For 10 crystals of space group C2 I calculated the minimum direct gaps with PW91, using GPAW 26.7.0, and collected the results in the table below. The crystal structures were relaxed beforehand with PBE, not with the method used for these values. Keep in mind that the mean atomic mass comes from the formula, not from the calculations.

| crystal | minimum direct gap (eV) | mean atomic mass (u) |
|---|---|---|
| K6TaNbSe16 | 0.730 | 74 |
| PdPtF8 | 0.734 | 45 |
| Si2SnSe6 | 0.889 | 72 |
| Au2BiAsO8 | 1.115 | 67 |
| Si2SnS6 | 1.533 | 41 |
| ZnAl2P2I2 | 1.590 | 62 |
| Al3BiAs2O12 | 1.887 | 35 |
| Sb2AsPO10 | 2.180 | 36 |
| Si2SnO6 | 3.434 | 30 |
| ScInSi2O7 | 3.492 | 30 |

If you sort by minimum direct gap, ScInSi2O7 comes out on top with 3.492 eV and K6TaNbSe16 at the bottom with 0.730 eV. Looking down the columns, crystals with a larger minimum direct gap usually show a lower mean atomic mass. Compare Au2BiAsO8 with PdPtF8. Although Au2BiAsO8 has the larger minimum direct gap, 1.115 eV against 0.734 eV, its mean atomic mass of 67 u is higher than that of PdPtF8, 45 u.